## Ionisation energy, band gap and electron affinity of films with (11-20) faces

The following values of ionisation energy, band gap and electron affinity were obtained by calculation for 12 films with (11-20) faces. All calculations used r2SCAN as implemented in VASP. The structures used were those relaxed previously with PBEsol, a separate method.

```
crystal          crystal structure             film  ionisation energy (eV)  band gap (eV)  electron affinity (eV)
AlBAs2(11-20)                  R3m            5.5 Å                    4.45          0.601                     3.8
Pb2SeS(11-20)                 R-3m           10.6 Å                    4.47          0.227                     4.2
SiGe4Sn(11-20)                P3m1  6.1 Å, H-capped                    4.81          1.532                     3.3
MgSiN2(11-20)                  R3m            9.2 Å                    4.85          1.971                     2.9
AlGaSbAs(11-20)                R3m            8.3 Å                    5.14          1.047                     4.1
NaBiTe2(11-20)                 R3m            7.9 Å                    5.14          1.231                     3.9
B4PN3(11-20)                  P3m1            5.4 Å                    5.30          1.314                     4.0
AgInTe2(11-20)                R-3m            4.2 Å                    5.56          2.046                     3.5
MgCdTeS(11-20)                 R3m            6.5 Å                    5.97          2.397                     3.6
Y2ScAlO6(11-20)              P-6m2            3.5 Å                    6.14          4.115                     2.0
MgSe(11-20)               wurtzite           10.5 Å                    6.59          3.487                     3.1
CaSb2O6(11-20)               P-31m           10.5 Å                    7.54          2.321                     5.2
```

Among these crystals the band gap is largest for Y2ScAlO6(11-20) (4.115 eV) and smallest for Pb2SeS(11-20) (0.227 eV). A higher ionisation energy mostly goes together with a larger band gap in this table. Compared with SiGe4Sn(11-20), AlGaSbAs(11-20) has a higher ionisation energy, 5.14 eV against 4.81 eV. Its band gap, however, is smaller: 1.047 eV against 1.532 eV. A further exception concerns B4PN3(11-20) and MgSiN2(11-20). B4PN3(11-20) has the higher ionisation energy of the two (5.30 eV against 4.85 eV), yet its band gap is smaller than that of MgSiN2(11-20) (1.314 eV against 1.971 eV). The 3 crystals that contain magnesium have a mean band gap of 2.618 eV. The others have a mean of 1.604 eV.